**Table of mean nearest-neighbour distance and work function for films that contain indium**

Here we collect 10 films that contain indium and list their mean nearest-neighbour distance and work function. All values were calculated with PBEsol, using VASP 6.6.1.

```
crystal            crystal structure                     film  mean nearest-neighbour distance (Å)  work function (eV)
InSn(010)                       C2/m                   11.5 Å                                3.165               3.956
ScIn3(111)                         –  13 Å, In at the surface                                3.072               4.121
InAgSn(11-20)                   P3m1                    5.0 Å                                2.831               4.194
CaIn2(11-20)                P6_3/mmc                    9.7 Å                                3.035               4.024
GaInAu2Ge(0001)                    –  13 Å, Ge at the surface                                2.617               4.348
GaIn2(010)                      Fmmm                    7.2 Å                                3.010               4.093
InBi(10-10)                NiAs type                    3.6 Å                                3.024               4.449
In2AgAsSe2(100)                I-4m2                    6.4 Å                                2.591               4.711
GaIn2Te2Se(11-20)               P3m1                    8.4 Å                                2.739               4.542
In2Te5(100)                     I4/m                    4.0 Å                                2.823               5.565
```

In most cases, going to a crystal with a larger work function brings a smaller mean nearest-neighbour distance. The tendency does not hold everywhere. Take InBi(10-10) and InAgSn(11-20): InBi(10-10) has the larger work function, 4.449 eV against 4.194 eV, but its mean nearest-neighbour distance of 3.024 Å is larger than the 2.831 Å of InAgSn(11-20).